Results for crystals of space group P3m1: Debye temperature and maximum zone-centre phonon frequency without LO shift

This table contains Debye temperature and maximum zone-centre phonon frequency without LO shift of 12 crystals of space group P3m1, computed at the SevenNet-l3i5 level with SevenNet.

| crystal | elastic Debye temperature (K) | max. phonon at Γ, no LO shift (cm⁻¹) |
|---|---|---|
| HfSi7C8 | 652.9 | 885.08 |
| Zr2HfPb3O9 | 329.7 | 750.84 |
| AlGa3In2N6 | 493.9 | 723.37 |
| Y2Sc3InN6 | 615.4 | 611.74 |
| GaInN2 | 439.2 | 608.32 |
| Y2GaN3 | 262.3 | 606.09 |
| TiMoN | 508.8 | 541.71 |
| HfMoN | 359.8 | 536.44 |
| Al2In4As3P3 | 291.5 | 391.53 |
| MgCd2Hg3Se6 | 160.4 | 258.60 |
| ZnCuTe2 | 141.3 | 166.23 |
| InCuSn | 101.4 | 162.23 |

The maximum zone-centre phonon frequency without LO shift ranges from 162.23 cm⁻¹ for InCuSn to 885.08 cm⁻¹ for HfSi7C8. Where the maximum zone-centre phonon frequency without LO shift is higher, the Debye temperature is usually higher too. An exception is seen for Zr2HfPb3O9 and TiMoN: Zr2HfPb3O9 has the higher maximum zone-centre phonon frequency without LO shift of the two (750.84 cm⁻¹ against 541.71 cm⁻¹), yet its Debye temperature is lower (329.7 K against 508.8 K).